Here are elastic constant C12, transverse speed of sound and volume per atom of 9 crystals that contain antimony. Every number comes from a SevenNet-0 calculation in SevenNet.

\begin{tabular}{lrrr}
\hline
crystal & C12 (GPa) & transverse speed of sound (km/s) & volume per atom (Å³) \\
\hline
Ti6GaBSb (P-6) & 102.94 & 2.75 & 16.086 \\
Ga4SbAsP2 (P-42m) & 46.62 & 2.31 & 23.286 \\
ZrNi2Sb (P6\_3/mmc) & 139.75 & 1.93 & 16.148 \\
Ga5Sb2As2P (R3m) & 35.78 & 1.92 & 25.421 \\
AlInSbAs (P3m1) & 36.93 & 1.91 & 29.911 \\
ThSbS (P4/nmm) & 97.90 & 1.82 & 25.674 \\
In3SbAs2 (P3m1) & 29.39 & 1.59 & 31.906 \\
In4CdSb4S (R3m) & 28.97 & 1.49 & 34.593 \\
KBa4Sb3O (I4/mcm) & 9.26 & 1.39 & 37.310 \\
\hline
\end{tabular}

As elastic constant C12 goes up, volume per atom mostly goes down: entries with a higher elastic constant C12 usually show a smaller volume per atom. The tendency breaks for ZrNi2Sb and Ti6GaBSb. Although the elastic constant C12 of ZrNi2Sb (139.75 GPa) is higher than that of Ti6GaBSb (102.94 GPa), the volume per atom of ZrNi2Sb (16.148 Å³) is larger than that of Ti6GaBSb (16.086 Å³). The 3 crystals that contain indium have a mean elastic constant C12 of 31.76 GPa, the rest a mean of 72.04 GPa. Elastic constant C12 ranges from 9.26 GPa for KBa4Sb3O to 139.75 GPa for ZrNi2Sb.